For 13 crystals that contain sulfur, the table gives the maximum zone-centre phonon frequency without LO shift, density and formation energy that PET-MAD-S 1.6+D3(BJ) calculations in UPET 0.3.1 yield.

<table>
<tr><th>crystal</th><th>structure</th><th>max. phonon at Γ, no LO shift (cm⁻¹)</th><th>density (g/cm³)</th><th>formation energy (eV/atom)</th></tr>
<tr><td>Al2CS</td><td>R3m</td><td>751.45</td><td>2.691</td><td>−0.6328</td></tr>
<tr><td>P2S3</td><td>P-1</td><td>475.74</td><td>2.299</td><td>−0.2496</td></tr>
<tr><td>Al4TeSeS2</td><td>P3m1</td><td>459.81</td><td>3.199</td><td>−0.7891</td></tr>
<tr><td>Al2SeS</td><td>P-6m2</td><td>459.30</td><td>2.926</td><td>−0.9256</td></tr>
<tr><td>Al8Te2Se3S3</td><td>P3m1</td><td>454.48</td><td>3.321</td><td>−0.7617</td></tr>
<tr><td>Ga5InS6</td><td>Cm</td><td>374.01</td><td>4.099</td><td>−0.8220</td></tr>
<tr><td>MgZn4Se4S</td><td>Imm2</td><td>370.68</td><td>4.710</td><td>−1.0174</td></tr>
<tr><td>AlGa2Tl3Se3S3</td><td>Cm</td><td>360.37</td><td>5.989</td><td>−0.5087</td></tr>
<tr><td>MgHg4Se4S</td><td>Imm2</td><td>343.22</td><td>7.021</td><td>−0.5097</td></tr>
<tr><td>Zr2Hf3S10</td><td>C2/m</td><td>339.14</td><td>5.112</td><td>−1.8981</td></tr>
<tr><td>Ge2Sn2Se7S</td><td>Cm</td><td>319.36</td><td>5.554</td><td>−0.2955</td></tr>
<tr><td>InS</td><td>P6_3/mmc</td><td>303.97</td><td>4.628</td><td>−0.7658</td></tr>
<tr><td>BaS</td><td>rock salt</td><td>157.30</td><td>4.317</td><td>−2.5531</td></tr>
</table>

In most cases, a crystal with a higher maximum zone-centre phonon frequency without LO shift shows a lower density. Compare AlGa2Tl3Se3S3 with BaS: the maximum zone-centre phonon frequency without LO shift is 360.37 cm⁻¹ for AlGa2Tl3Se3S3 and 157.30 cm⁻¹ for BaS, while the density is 5.989 g/cm³ and 4.317 g/cm³. So the crystal with the higher maximum zone-centre phonon frequency without LO shift here has the higher density.